# Change in volume per atom, distance to the site's neighbours and substitution energy for a set of point defects in crystals that contain zinc

The table below gives calculated values of the change in volume per atom, distance to the site's neighbours and substitution energy for 9 point defects in crystals that contain zinc. All calculations used PET-OMAD-S as implemented in UPET 0.3.1.

```
crystal    crystal structure                                                              defect  change in volume (%)  mean distance to neighbours (Å)  substitution energy (eV)
Zn2HgS3                 P3m1                                          Se-doped, cell of 36 atoms                  0.75                           2.5497                     0.261
LaZnAgAs2               P3m1                                          Pb-doped, cell of 30 atoms                  2.72                           2.8510                     1.413
ZnO              zinc blende                                          Ga-doped, cell of 32 atoms                  0.58                           1.8857                    -0.458
CdZnS2                  P3m1                                          Se-doped, cell of 36 atoms                  0.80                           2.5064                     0.174
MgZnO2                  Ama2                                          In-doped, cell of 32 atoms                  2.54                           2.0964                     1.136
Li2ZnCdP2                R3m  Al-doped, +2% biaxial strain in the (0001) plane, cell of 24 atoms                  0.12                           2.4676                     0.027
ZnGeSeC                  R3m                                          Cl-doped, cell of 28 atoms                 -0.24                           2.4699                    -0.705
ZnS              zinc blende                                          Cl-doped, cell of 32 atoms                  1.19                           2.5405                     0.776
VZn3              Cu3Au type                                          In-doped, cell of 32 atoms                  1.74                           2.7330                     0.396
```

Pb-doped LaZnAgAs2 shows the largest change in volume per atom in the set, 2.72 %, and Cl-doped ZnGeSeC the smallest, -0.24 %. There is a clear tendency for the substitution energy to be higher in crystals whose change in volume per atom is larger. For Ga-doped ZnO and Al-doped Li2ZnCdP2, the trend does not hold: the change in volume per atom is 0.58 % for Ga-doped ZnO and 0.12 % for Al-doped Li2ZnCdP2, whereas the substitution energy is -0.458 eV and 0.027 eV, respectively, so the substitution energy of Ga-doped ZnO is lower.

Here, the defects carry no charge, and the energies refer to exchange of atoms with the pure elements.